# Point defects in crystals that contain antimony compared by distance to the site's neighbours and change in volume per atom

Using PBEsol in the unnamed code, distance to the site's neighbours and change in volume per atom were calculated for 11 point defects in crystals that contain antimony, and the table gives the results.

```json
[
  {"crystal": "InSb", "crystal structure": "zinc blende", "defect": "Na-doped, cell of 32 atoms", "mean distance to neighbours (Å)": 2.90, "change in volume (%)": 0.485},
  {"crystal": "AlGa2Sb3", "crystal structure": "C222_1", "defect": "6.25% Mg", "mean distance to neighbours (Å)": 2.75, "change in volume (%)": 0.469},
  {"crystal": "Ga6Sb5As", "crystal structure": "Cm", "defect": "Al-doped, cell of 36 atoms", "mean distance to neighbours (Å)": 2.66, "change in volume (%)": 0.145},
  {"crystal": "Ga8In2Sb5As5", "crystal structure": "Cm", "defect": "Al-doped, cell of 40 atoms", "mean distance to neighbours (Å)": 2.60, "change in volume (%)": 0.116},
  {"crystal": "In2SbP", "crystal structure": "R3m", "defect": "Sn-doped, cell of 28 atoms", "mean distance to neighbours (Å)": 2.74, "change in volume (%)": -0.213},
  {"crystal": "Ga3SbAs2", "crystal structure": "P3m1", "defect": "Sn-doped, cell of 24 atoms", "mean distance to neighbours (Å)": 2.59, "change in volume (%)": -0.220},
  {"crystal": "Cs3K2AgSb2", "crystal structure": "R-3m", "defect": "Au-doped, cell of 32 atoms", "mean distance to neighbours (Å)": 2.66, "change in volume (%)": -0.266},
  {"crystal": "GaHgSbTe", "crystal structure": "R3m", "defect": "6.25% Se", "mean distance to neighbours (Å)": 2.65, "change in volume (%)": -0.527},
  {"crystal": "PbSb2S3O3", "crystal structure": "Cm", "defect": "Ge-doped, cell of 27 atoms", "mean distance to neighbours (Å)": 1.86, "change in volume (%)": -0.691},
  {"crystal": "AlIn6Sb4P3", "crystal structure": "R3m", "defect": "Si-doped, cell of 42 atoms", "mean distance to neighbours (Å)": 2.43, "change in volume (%)": -0.931},
  {"crystal": "Zn2BiSbO6", "crystal structure": "R-3", "defect": "N-doped, cell of 30 atoms", "mean distance to neighbours (Å)": 1.99, "change in volume (%)": -1.445}
]
```

In most cases, the change in volume per atom is larger where the distance to the site's neighbours is larger. Au-doped Cs3K2AgSb2 runs against this: its distance to the site's neighbours is larger than that of Al-doped Ga8In2Sb5As5 (2.66 Å against 2.60 Å), yet its change in volume per atom, −0.266 %, is smaller than the 0.116 % of Al-doped Ga8In2Sb5As5. Likewise, GaHgSbTe with 6.25% Se has a larger distance to the site's neighbours than Sn-doped Ga3SbAs2 (2.65 Å vs. 2.59 Å), and still the change in volume per atom of GaHgSbTe with 6.25% Se, −0.527 %, is smaller than that of Sn-doped Ga3SbAs2, −0.220 %. With 0.485 %, Na-doped InSb has the largest change in volume per atom in the table, while N-doped Zn2BiSbO6 has the smallest, −1.445 %.